For 8 single layers, the band gap and net spin moment per atom given here were obtained from LAK calculations carried out with VASP. Before these calculations, all structures were relaxed with PBEsol.

| crystal | band gap (eV) | net moment per atom (μB) |
|---|---|---|
| AlFeP2S6 | 0.584 | 0.300 |
| NiRuF6 | 0.000 | 0.500 |
| NiICl | 1.125 | 0.667 |
| NiIBr | 1.365 | 0.667 |
| MnBiSbSe4 | 1.077 | 0.714 |
| MnBiSbTe4 | 0.763 | 0.714 |
| MnBiSbS4 | 1.377 | 0.714 |
| FePS3 | 0.000 | 0.800 |

No evident connection between the net spin moment per atom and the band gap emerges from these data. Of all the crystals in the table, FePS3 shows the largest net spin moment per atom (0.800 μB) and AlFeP2S6 the smallest (0.300 μB).